Volume per atom and formation energy across crystals that contain calcium

Calculated volume per atom and formation energy for 12 crystals that contain calcium follow. Method: SevenNet-0, program: SevenNet. Atomic masses were taken from the formulas. They are not calculation output.

```
crystal       structure  volume per atom (Å³)  formation energy (eV/atom)  mean atomic mass (u)
Sr2CaMgF8        I4/mmm                  14.4                      -3.709                  32.6
Ba3CaTi4O12       Im-3m                  12.8                      -3.117                  41.8
Ca2SiO4          P6_3mc                  14.3                      -2.886                  24.6
SrCaNb2O6         I-42m                  13.2                      -2.765                  41.0
Na2CaSiO4         I-42m                  13.0                      -2.446                  22.3
Ba2CaSn3O9        P-3m1                  14.3                      -2.186                  54.3
SrCaTeS             R3m                  30.4                      -1.886                  71.8
Ba3Ca3InBiO2      P-4m2                  28.9                      -1.490                  88.8
CaCu2Se2          P-3m1                  19.9                      -0.841                  65.0
CaCuAuSn2          P2/c                  23.4                      -0.416                 107.6
Sr3CaSi8            R32                  23.0                      -0.374                  44.0
SrCaRe2Bi4         P4mm                  27.3                       0.030                 167.0
```

In most pairs of crystals, the one with the higher formation energy also has the higher mean atomic mass. Na2CaSiO4 and Ba3CaTi4O12 go against this tendency. Na2CaSiO4 has the higher formation energy (-2.446 eV/atom against -3.117 eV/atom), yet its mean atomic mass is lower: 22.3 u against 41.8 u.